## Point defects in crystals that contain oxygen, calculated density of states near the Fermi level and defect formation energy

Below are the density of states near the Fermi level and defect formation energy of 7 point defects in crystals that contain oxygen, as calculated using r2SCAN in GPAW 26.7.0.

```
crystal	crystal structure	defect	DOS within 0.4 eV of the Fermi level (states/eV per atom)	defect formation energy (eV)
Na2TaZnO4	P-6m2	Na-on-Zn antisite, cell of 32 atoms	0.1	-1.806
ZrSiO	P4/nmm	O vacancy, cell of 23 atoms	0.2	5.495
NbO	Pm-3m	Nb vacancy, cell of 23 atoms	0.3	-2.604
OsO2	rutile	B interstitial, cell of 25 atoms	0.4	0.920
MgTi2O4	spinel	Mg vacancy, cell of 27 atoms	0.5	1.607
Ti3NbO8	Cmmm	Ti vacancy (site 2 of 2), cell of 23 atoms	0.5	9.969
Ba3Sc2HfO9	P-3m1	Ba vacancy (site 1 of 2), cell of 29 atoms	0.9	10.278
```

The Ba vacancy in Ba3Sc2HfO9 shows the highest density of states near the Fermi level in the table, at 0.9 states/eV per atom, whilst the Na-on-Zn antisite in Na2TaZnO4 shows the lowest, at 0.1 states/eV per atom. A higher defect formation energy tends to go with a higher density of states near the Fermi level, although not in every case. Compare the O vacancy in ZrSiO with the B interstitial in OsO2: defect formation energy 5.495 eV against 0.920 eV, density of states near the Fermi level 0.2 states/eV per atom against 0.4 states/eV per atom. Here the higher defect formation energy comes with a lower density of states near the Fermi level, contrary to the tendency.

Only neutral defects are considered. Their energies assume exchange of atoms with the pure elements.